### Crystals that contain niobium and their calculated maximum zone-centre phonon frequency without LO shift, mean nearest-neighbour distance and minimum optical phonon frequency

The following table summarizes the maximum zone-centre phonon frequency without LO shift, mean nearest-neighbour distance and minimum optical phonon frequency calculated for 9 crystals that contain niobium, where every calculation used RPBE in SIESTA 5.4.2.

| crystal | structure | max. phonon at Γ, no LO shift (cm⁻¹) | mean nearest-neighbour distance (Å) | min. optical phonon at Γ (cm⁻¹) |
|---|---|---|---|---|
| NbRu | P4/mmm | 147.6 | 2.7733 | 130.8 |
| NbGe2Sn | P-4m2 | 251.3 | 2.6310 | 40.6 |
| TiNbCl6 | Fm-3m | 353.8 | 2.4257 | -52.5 |
| NbP | I4_1md | 378.8 | 2.5569 | 176.9 |
| Cs2TaNbO6 | P4/mmm | 615.4 | 2.2545 | -410.5 |
| NbSiC2 | P-4m2 | 679.7 | 1.9909 | 196.4 |
| Ba2NbAlO6 | Fm-3m | 714.5 | 2.1848 | 132.8 |
| Ba2ScNbO6 | Fm-3m | 739.8 | 2.2273 | 107.2 |
| Ba2YNbO6 | Fm-3m | 752.9 | 2.2521 | -46.1 |

Among the crystals in the table, NbRu has the largest mean nearest-neighbour distance (2.7733 Å), whereas NbSiC2 has the smallest (1.9909 Å). The mean nearest-neighbour distance tends to decrease as the maximum zone-centre phonon frequency without LO shift increases, so that crystals whose maximum zone-centre phonon frequency without LO shift is higher mostly show a smaller mean nearest-neighbour distance. Not all pairs follow the trend. For Ba2YNbO6, the maximum zone-centre phonon frequency without LO shift is higher than for NbSiC2 (752.9 cm⁻¹ against 679.7 cm⁻¹), while the mean nearest-neighbour distance of Ba2YNbO6 (2.2521 Å) is larger than that of NbSiC2 (1.9909 Å). In the phonon frequencies listed in this table, negative values denote imaginary frequencies, which indicate that the structure is not stable in this form.